Here, 16 point defects in crystals that contain chromium are listed with their distance to the site's neighbours and change in volume per atom. Each value was computed with PET-OMat-S in UPET.

| crystal | crystal structure | defect | mean distance to neighbours (Å) | change in volume (%) |
|---|---|---|---|---|
| NbCrWN3 | P3m1 | 25% Sb | 2.9024 | 10.393 |
| Cr2Se3 | R-3 | 25% Sn | 2.7796 | 9.610 |
| Cr2SiO4 | Fddd | Ge-doped, cell of 28 atoms | 1.7726 | 1.802 |
| Ti3Cr3Al2C4 | P3m1 | 11.1% Nb | 2.2087 | 0.805 |
| CrAgSe2 | R3m | Cl-doped, cell of 28 atoms | 2.9836 | 0.704 |
| ZrTi2Cr2N5 | R3m | 6.67% C | 2.1801 | 0.514 |
| ZrCrAgSe4 | P2/m | Mg-doped, cell of 28 atoms | 2.7559 | 0.497 |
| CrTe | NiAs type | 5.56% Br | 2.9207 | 0.494 |
| VCrWN3 | P3m1 | 16.7% C | 2.1104 | -0.079 |
| NbCr2 | cubic Laves | Ta-doped, cell of 24 atoms | 2.9088 | -0.141 |
| Zr2CrB2 | P4/mbm | Hf-doped, cell of 30 atoms | 2.6347 | -0.283 |
| Cr2CoO4 | spinel | Ga-doped, cell of 28 atoms | 1.9116 | -0.529 |
| TaV4Cr | F-43m | Mo-doped, cell of 24 atoms | 2.9138 | -0.661 |
| Cr3Si | Fm-3m | Ni-doped, cell of 32 atoms | 2.5040 | -0.687 |
| TaCrAlC | P-3m1 | 25% Ti | 2.0886 | -0.754 |
| Cr4AlCuS8 | F-43m | Co-doped, cell of 28 atoms | 2.3132 | -1.505 |

I could not find a clear trend between the change in volume per atom and the distance to the site's neighbours in this table. The largest distance to the site's neighbours in the table belongs to Cl-doped CrAgSe2 (2.9836 Å). The smallest distance to the site's neighbours belongs to Ge-doped Cr2SiO4 (1.7726 Å).